# Calculated Fermi velocity and density of states near the Fermi level across crystals of space group R3m

For 6 crystals of space group R3m, the table gives the Fermi velocity and density of states near the Fermi level that SIESTA yields at the WC level. Before these calculations, we relax the crystal structures with r2SCAN. Unlike the other columns, the mean atomic mass depends only on the formula. The calculations do not tell whether each of these crystals can actually be made. Some of them exist only on paper.

| crystal | mean Fermi velocity (×10⁵ m/s) | mean atomic mass (u) | DOS within 0.2 eV of the Fermi level (states/eV per atom) |
|---|---|---|---|
| HfTaSiC | 3.9 | 99.9 | 0.7 |
| V2AlC | 3.2 | 35.2 | 0.5 |
| MoSiC2 | 3.1 | 37.0 | 0.4 |
| HfWSiC | 3.6 | 100.6 | 0.3 |
| GePb2C | 5.7 | 124.8 | 0.2 |
| LaLuBiSb | 6.2 | 161.2 | 0.2 |

A higher density of states near the Fermi level tends to go with a lower mean atomic mass in this set. An exception is HfTaSiC, whose density of states near the Fermi level of 0.7 states/eV per atom is higher than that of V2AlC (0.5 states/eV per atom), while its mean atomic mass, 99.9 u, is higher than that of V2AlC, 35.2 u. Splitting the table, we find a mean density of states near the Fermi level of 0.5 states/eV per atom for the 3 crystals that contain silicon and of 0.3 states/eV per atom for all others.